Net spin moment per atom and band gap on the k-point mesh across crystals that contain vanadium

In this section we look at 7 crystals that contain vanadium, whose net spin moment per atom and band gap on the k-point mesh were calculated with r2SCAN in VASP 6.6.1 and are given in the table below. The starting point for these calculations was a set of structures already relaxed with PBE+U. Gaps under 0.1 eV are given as zero. We should add that the mean atomic mass does not come from the calculations, since it is fixed by the chemical formula alone.

| crystal | structure | net moment per atom (μB) | gap on the k-point mesh (eV) | mean atomic mass (u) |
|---|---|---|---|---|
| Ba3VMnO7 | I4mm | 0.33 | 0.00 | 52.49 |
| V4Mn3TlO12 | Im-3 | 0.90 | 0.00 | 38.25 |
| V3MnCu2O8 | P31c | 0.57 | 0.24 | 33.06 |
| VCdGeO5 | C2/c | 0.12 | 0.29 | 39.50 |
| LiVPO5 | Aem2 | 0.12 | 1.29 | 21.11 |
| CaV2Si2O8 | P-3c1 | 0.31 | 1.65 | 25.09 |
| VPb3O4F3 | R3 | 0.00 | 3.75 | 72.14 |

On the whole, crystals with a larger net spin moment per atom tend to have a smaller band gap on the k-point mesh, although the trend is not without exceptions. CaV2Si2O8 is one case that doesn't fit. Its net spin moment per atom of 0.31 μB is larger than the 0.12 μB of VCdGeO5. Its band gap on the k-point mesh of 1.65 eV is larger than the 0.29 eV of VCdGeO5.